Data memo: density, volume per atom and minimum direct gap of crystals that contain sulfur

The table lists the density, volume per atom and minimum direct gap of 11 crystals that contain sulfur, calculated with PBE in VASP. The mean atomic mass is not a calculated result. It follows from the chemical formula.

```
crystal           density (g/cm³)  mean atomic mass (u)  volume per atom (Å³)  minimum direct gap (eV)
AlInS3 (R32)                 3.93                    48                  20.1                    1.485
Cd6Te5S (Cm)                 5.41                   112                  34.4                    0.434
BaLi2S2 (P-3m1)              3.14                    43                  22.8                    3.098
MgCd2HgS4 (Amm2)             4.70                    72                  25.5                    0.840
Mg3CdS4 (P-43m)              2.74                    39                  23.8                    2.635
Pb2SeS (Pmmn)                7.63                   131                  28.6                    0.440
NaAgS (I4/mmm)               3.17                    54                  28.4                    2.475
Hg4PbS5 (Imm2)               6.77                   117                  28.7                    0.837
LiS (P-62m)                  1.91                    20                  16.9                    1.511
Hf3PtS8 (R-3m)               6.12                    82                  22.3                    0.756
Mg2ZnS3 (P-3m1)              3.34                    35                  17.4                    2.114
```

The volume per atom and the mean atomic mass tend to rise together. Where the volume per atom is larger, the mean atomic mass is mostly higher. One exception is Cd6Te5S against Pb2SeS: Cd6Te5S has the larger volume per atom (34.4 Å³ against 28.6 Å³), yet its mean atomic mass is lower (112 u against 131 u). For the 3 crystals that contain cadmium, the mean volume per atom is 27.9 Å³, compared with 23.1 Å³ for the others.